For each of 19 point defects in crystals that contain lithium, the table lists the change in volume per atom and distance to the site's neighbours. These are computed values, obtained with PBE as implemented in VASP.

```
crystal,crystal structure,defect,change in volume (%),mean distance to neighbours (Å)
NaLiC2,Imm2,"Ca-doped, cell of 32 atoms",2.565,2.54
Li2ZrO3,C2/c,"Pb-doped, cell of 36 atoms",8.868,2.57
Li2AgSb,Cmcm,"Ge-doped, cell of 32 atoms",-2.110,2.87
Li2FeCoP2,P-4m2,"Na-doped, cell of 24 atoms",3.263,2.82
LiAg2Sn,Heusler,12.5% Cd,2.291,2.97
Li4La2InTl,R-3m,"Zn-doped, cell of 32 atoms",-0.547,3.06
Li2GaPTe,P4/mmm,25% Si,-0.939,2.41
Li2AgP,P6_3/mmc,6.25% Cd,1.678,2.95
LiCl,wurtzite,"Se-doped, cell of 36 atoms",1.648,2.61
LiIO3,P6_3,"Ti-doped, cell of 30 atoms",-6.343,1.80
LiScBi2O7,C2,7.14% N,1.148,2.21
LiIn2,CdI2 type,11.1% Ga,0.810,3.17
Li2TaNbO6,R3,"Pt-doped, cell of 40 atoms",2.247,2.30
Na3Li3Bi2,P-6m2,16.7% Zn,0.839,3.25
LiTaO3,R3c,"Mn-doped, cell of 40 atoms",1.594,2.22
SrLi2HfGe2,P-62m,"Bi-doped, cell of 36 atoms",1.281,2.80
Li3Sb,Fm-3m,16.7% Pb,16.198,2.99
LiInMo3O8,P3m1,"Bi-doped, cell of 26 atoms",6.231,2.26
Li2AlInS4,I-4,"Ga-doped, cell of 32 atoms",-1.634,2.32
```

No crystal in the table exceeds the change in volume per atom of Li3Sb with 16.7% Pb, which is 16.198 %, and none falls below that of Ti-doped LiIO3, which is −6.343 %. The change in volume per atom does not follow the distance to the site's neighbours in any clear way here.